**Crystals of space group R3: computed mean nearest-neighbour distance, elastic constant C11 and elastic constant C12**

Below are 9 crystals of space group R3 with their mean nearest-neighbour distance, elastic constant C11 and elastic constant C12. The values were calculated with MACE-MPA-0, using MACE.

| crystal | mean nearest-neighbour distance (Å) | C11 (GPa) | C12 (GPa) |
|---|---|---|---|
| VCo3Si3Ge | 2.340 | 316.1 | 136.49 |
| AlCo4Ge3 | 2.371 | 313.2 | 117.65 |
| TiNi2SnO6 | 1.988 | 293.9 | 137.80 |
| Ni8Si7Ge | 2.364 | 271.6 | 139.07 |
| Zr2FeCuO6 | 2.070 | 263.0 | 154.13 |
| Ni3PdSi4 | 2.372 | 244.4 | 134.33 |
| Co3MoGe4 | 2.395 | 242.8 | 95.19 |
| NbAlCd2S6 | 2.421 | 106.6 | 61.05 |
| LiCuBi2S6 | 2.483 | 79.9 | 48.43 |

The mean nearest-neighbour distance ranges from 1.988 Å for TiNi2SnO6 to 2.483 Å for LiCuBi2S6. There is a tendency for the elastic constant C12 to be lower in crystals whose mean nearest-neighbour distance is larger. Ni8Si7Ge and VCo3Si3Ge go against this. The mean nearest-neighbour distance of Ni8Si7Ge is larger (2.364 Å against 2.340 Å), but its elastic constant C12 is higher (139.07 GPa against 136.49 GPa).

The calculations do not establish that all of these crystals can be made. A few of them exist only on paper.